Calculated density, effective hole mass, band gap and volume per atom of crystals of three elements

Calculations with TPSS in VASP 6.6.1 gave the density, effective hole mass, band gap and volume per atom listed here for 16 crystals of three elements.

\begin{tabular}{lrrrrr}
\hline
crystal & structure & density (g/cm³) & hole mass (mₑ) & band gap (eV) & volume per atom (Å³) \\
\hline
BaMg2Bi2 & P-3m1 & 5.828 & 0.13 & 0.7 & 34.415 \\
B6Sb5P & P3m1 & 5.667 & 0.21 & 0.5 & 17.206 \\
Al4SbAs3 & P-43m & 3.800 & 0.22 & 0.8 & 24.821 \\
AlInP2 & R3m & 3.627 & 0.26 & 1.4 & 23.317 \\
InBN2 & R3m & 5.973 & 0.27 & 0.7 & 10.679 \\
Hf2N2O & P-3m1 & 11.259 & 0.31 & 1.9 & 11.828 \\
ScTlS2 & P6\_3/mmc & 5.623 & 0.33 & 1.0 & 23.143 \\
Mg3ZnTe4 & P-43m & 4.095 & 0.37 & 2.1 & 32.880 \\
BaSrH4 & P4/mmm & 3.366 & 0.38 & 1.2 & 18.829 \\
Mg4Ta2S9 & P-3c1 & 4.102 & 0.58 & 1.2 & 20.176 \\
TaFeSb & half-Heusler & 11.518 & 0.93 & 0.9 & 17.232 \\
InPS4 & I-4 & 2.928 & 0.94 & 2.5 & 25.900 \\
ScPS4 & I-4 & 2.335 & 1.53 & 1.6 & 24.198 \\
HfGeO4 & Cmmm & 7.779 & 1.67 & 1.6 & 11.211 \\
SrSO3 & P2\_1/m & 3.852 & 2.35 & 4.6 & 14.455 \\
ScIn3O6 & Cm & 6.094 & 2.37 & 1.7 & 13.227 \\
\hline
\end{tabular}

Crystals with a larger effective hole mass mostly had a larger band gap as well. A counterexample was TaFeSb compared with Hf2N2O. Its effective hole mass of 0.93 mₑ exceeded the 0.31 mₑ of Hf2N2O, but its band gap of 0.9 eV was smaller than the 1.9 eV of Hf2N2O.

SrSO3 (2.35 mₑ) and ScIn3O6 (2.37 mₑ) were close in effective hole mass but far apart in band gap, at 4.6 eV and 1.7 eV. Taken as a group, the 4 crystals that contain oxygen averaged 1.68 mₑ in effective hole mass, the remaining ones 0.51 mₑ.